Computed effective hole mass, mean nearest-neighbour distance and density of crystals that contain antimony

We run r2SCAN calculations in VASP on 8 crystals that contain antimony and collect their effective hole mass, mean nearest-neighbour distance and density in the table below.

| crystal | structure | hole mass (mₑ) | mean nearest-neighbour distance (Å) | density (g/cm³) |
|---|---|---|---|---|
| LuSbO3 | R-3 | 3.16 | 2.056 | 7.546 |
| K3SbCl6 | Fm-3m | 1.53 | 2.920 | 2.190 |
| Cs3SbAsI9 | P3m1 | 1.13 | 3.163 | 4.527 |
| Zr2Pb4Sb2O13 | Imm2 | 0.96 | 2.076 | 7.941 |
| AlGa3Sb4 | Cm | 0.10 | 2.658 | 5.168 |
| AlGa4Sb3As2 | Imm2 | 0.09 | 2.525 | 5.168 |
| Al2In6Sb2As5P | Imm2 | 0.09 | 2.553 | 5.108 |
| AlGaIn2Sb2As2 | Cm | 0.08 | 2.564 | 5.212 |

The table shows a clear tendency. Crystals whose mean nearest-neighbour distance is larger mostly have a density that is lower. Compare AlGa3Sb4 with Al2In6Sb2As5P. With 2.658 Å against 2.553 Å, AlGa3Sb4 has the larger mean nearest-neighbour distance, yet its density of 5.168 g/cm³ comes out higher than the 5.108 g/cm³ we find for Al2In6Sb2As5P.